### Calculated formation energy and maximum atomic spin moment of crystals of space group Cmcm

The following table holds the formation energy and maximum atomic spin moment of 9 crystals of space group Cmcm. The values come from calculations in VASP 6.6.1 with PBE. The mean atomic mass is taken from the formula, not calculated.

```
crystal    formation energy (eV/atom)  mean atomic mass (u)  max. spin moment of an atom (μB)
V3NiC3                         -0.072                  35.4                               0.0
Y3NiB7                         -0.523                  36.5                               0.0
Nb3Co4Si7                      -0.335                  50.8                               0.0
Al5Fe2Ge5                      -0.020                  50.8                               0.9
CdFe6Ge6                       -0.031                  67.9                               1.9
SrMn2Sn2                        0.024                  87.0                               3.4
La5Al3Fe2                      -0.211                  88.7                               1.3
CoW3B3                         -0.445                  91.8                               0.0
LaIn4Ni                        -0.403                 109.5                               0.0
```

In the table, the formation energy of SrMn2Sn2 (0.024 eV/atom) is the highest, and that of Y3NiB7 (-0.523 eV/atom) the lowest. As a tendency, the crystals with the larger maximum atomic spin moments also have the higher formation energies. The tendency does not hold for CdFe6Ge6 compared with Al5Fe2Ge5. Although the maximum atomic spin moment of CdFe6Ge6 is larger, at 1.9 μB against 0.9 μB, its formation energy of -0.031 eV/atom is lower than the -0.020 eV/atom of Al5Fe2Ge5. The 3 crystals that contain iron have a mean formation energy of -0.087 eV/atom, the others a mean of -0.292 eV/atom.